For 6 films with (11-20) faces, the table gives the electron affinity, ionisation energy and band gap, all calculated in SIESTA at the AM05 level. Before these calculations, all structures had been relaxed with r2SCAN.

| crystal | crystal structure | film | electron affinity (eV) | ionisation energy (eV) | band gap (eV) |
|---|---|---|---|---|---|
| Zn2Cd3Se2S3(11-20) | R3m | 8.1 Å | 3.9 | 5.9 | 1.953 |
| CdPbTeS(11-20) | R3m | 4.2 Å | 3.3 | 5.0 | 1.763 |
| Ca2PI(11-20) | R-3m | 17.2 Å | 1.9 | 3.4 | 1.476 |
| MnZn4Se5(11-20) | R3m | 4.1 Å | 4.0 | 5.3 | 1.215 |
| CdSnPbTe3(11-20) | P3m1 | 8.8 Å | 4.0 | 4.6 | 0.610 |
| Al2InPN2(11-20) | P3m1 | 5.2 Å | 4.3 | 4.9 | 0.562 |

- The largest band gap in the table belongs to Zn2Cd3Se2S3(11-20), at 1.953 eV, and the smallest band gap belongs to Al2InPN2(11-20), at 0.562 eV.
- On the whole, a larger band gap goes along with a smaller electron affinity in this table.
- Not every pair fits. The band gap of Zn2Cd3Se2S3(11-20) is larger than that of Ca2PI(11-20) (1.953 eV against 1.476 eV), and still the electron affinity of Zn2Cd3Se2S3(11-20) is larger (3.9 eV against 1.9 eV).